**Calculated volume per atom, density and formation energy for crystals that contain tungsten**

For 12 crystals that contain tungsten, the table gives the volume per atom, density and formation energy calculated with RPBE in SIESTA.

```
crystal   structure  volume per atom (Å³)  density (g/cm³)  formation energy (eV/atom)
NiW2       fluorite                16.347             14.4                        0.84
WMo          P4/mmm                16.211             14.3                        0.00
VW2N3         P-6m2                10.002             12.7                       -0.51
WMoN2          Pmm2                10.463             12.2                       -0.23
WP          WC type                14.882             12.0                       -0.35
W2SiGe3        Amm2                15.431             11.0                        0.08
AlWN2          Pmm2                 9.911             10.0                       -0.36
TaWMo2P4       Pmm2                15.156              9.3                       -0.62
Nb2WGe6        C222                16.654              8.9                       -0.11
TiWO4          Pnc2                11.216              7.3                       -2.26
WSnO5        Pmn2_1                15.077              6.0                       -1.59
Ti3WO8         Cmmm                11.143              5.7                       -2.62
```

In most cases, the crystals whose density is higher also have a higher formation energy. Compared with Nb2WGe6, VW2N3 has the higher density (12.7 g/cm³ against 8.9 g/cm³), yet its formation energy, at -0.51 eV/atom against -0.11 eV/atom, is lower.